**Point defects in crystals that contain chlorine: maximum atomic spin moment and gap between filled and empty levels**

Here are 6 point defects in crystals that contain chlorine together with their maximum atomic spin moment and gap between filled and empty levels. These values are calculated, not measured: the method is HSE06@PBE, and the program is GPAW. Before these calculations, the crystal structures had been relaxed with LDA.

\begin{tabular}{lrrrr}
\hline
crystal & crystal structure & defect & max. spin moment of an atom (μB) & gap between filled and empty levels (eV) \\
\hline
CsCl & Cmmm & Cl vacancy, −3\% biaxial strain in the (110) plane, cell of 31 atoms & 0.007 & 0.880 \\
CaClF & P4/nmm & Cl vacancy, +0.75\% biaxial strain in the (001) plane, cell of 23 atoms & 0.022 & 1.071 \\
CaLi6Cl8 & Fm-3m & Pb-doped, cell of 30 atoms & 0.186 & 1.337 \\
CsICl2 & R-3m & Cl vacancy, cell of 31 atoms & 0.301 & 1.895 \\
BaCaCl2F2 & P4mm & Se-doped, cell of 24 atoms & 0.309 & 1.670 \\
Cs2SnCl6 & Fm-3m & Sn vacancy, cell of 35 atoms & 0.389 & 2.258 \\
\hline
\end{tabular}

Now compare maximum atomic spin moment with gap between filled and empty levels. On the whole, the crystals with a larger maximum atomic spin moment are also the ones whose gap between filled and empty levels is larger. A departure from this is found for Se-doped BaCaCl2F2 and the Cl vacancy in CsICl2. Although the maximum atomic spin moment of Se-doped BaCaCl2F2 is larger (0.309 μB versus 0.301 μB), its gap between filled and empty levels is smaller (1.670 eV versus 1.895 eV). Of all the crystals listed, the Sn vacancy in Cs2SnCl6 has the largest maximum atomic spin moment, 0.389 μB, while the Cl vacancy in CsCl has the smallest, 0.007 μB.